We calculate the cohesive energies of 13 crystals that contain phosphorus with PBEsol, running VASP, and collect the results in this table. All structures use geometries that r2SCAN relaxed beforehand. The formula alone fixes the mean atomic mass, so this column is not a calculated result.

| crystal | structure | cohesive energy (eV/atom) | mean atomic mass (u) |
|---|---|---|---|
| Cs2Ca2AsP | P4mm | 3.038 | 75 |
| In2AsP | P-4m2 | 3.393 | 84 |
| InPSe2S2 | C2 | 3.531 | 61 |
| AlPSe2S2 | C2 | 3.865 | 47 |
| BaP | P-6m2 | 3.986 | 84 |
| Al3InP4 | Amm2 | 4.193 | 40 |
| AlP | P4_2/mnm | 4.365 | 29 |
| AlInBP3 | Cm | 4.376 | 41 |
| AlP | zinc blende | 4.435 | 29 |
| CuPN2 | I-42d | 4.959 | 31 |
| B2AsP | Cm | 5.376 | 32 |
| B4AsP3 | Cm | 5.541 | 26 |
| BP | zinc blende | 5.726 | 21 |

Cs2Ca2AsP shows the lowest cohesive energy (3.038 eV/atom), while BP shows the highest (5.726 eV/atom). A higher cohesive energy generally goes with a lower mean atomic mass in this table. B2AsP and AlP (P4_2/mnm) run against this tendency: B2AsP has the higher cohesive energy (5.376 eV/atom against 4.365 eV/atom), yet its mean atomic mass is higher (32 u against 29 u). A further exception involves BaP and InPSe2S2. BaP has the higher cohesive energy (3.986 eV/atom against 3.531 eV/atom), but its mean atomic mass is higher (84 u against 61 u). The 4 crystals that contain boron have a mean cohesive energy of 5.255 eV/atom. The others average 3.974 eV/atom.